### Crystals of two elements, calculated density and mean nearest-neighbour distance

The table lists density and mean nearest-neighbour distance for 10 crystals of two elements, calculated with PBEsol in GPAW 26.7.0. The mean atomic mass is not a calculated result. It follows from the formula.

| crystal | structure | density (g/cm³) | mean atomic mass (u) | mean nearest-neighbour distance (Å) |
|---|---|---|---|---|
| YAu | CsCl type | 10.597 | 142.9 | 3.08 |
| Cs2Te | antifluorite | 3.849 | 131.1 | 3.81 |
| LuRh2 | cubic Laves | 12.546 | 126.9 | 2.76 |
| TiTa | Cmmm | 11.135 | 114.4 | 2.81 |
| LiPb | Pmmn | 7.712 | 107.1 | 3.02 |
| WSe3 | P-1 | 7.758 | 105.2 | 2.40 |
| WB | Cmcm | 15.739 | 97.3 | 2.09 |
| Ni3Cu5 | Cm | 9.331 | 61.7 | 2.47 |
| Mn5C2 | C2/c | 8.073 | 42.7 | 1.95 |
| GeC | R-3m | 5.696 | 42.3 | 1.78 |

The mean nearest-neighbour distance is largest for Cs2Te, at 3.81 Å, and smallest for GeC, at 1.78 Å. The mean atomic mass is mostly higher where the mean nearest-neighbour distance is larger. Compare LiPb with LuRh2. With 3.02 Å, LiPb has the larger mean nearest-neighbour distance (against 2.76 Å), yet its mean atomic mass of 107.1 u is lower than the 126.9 u of LuRh2.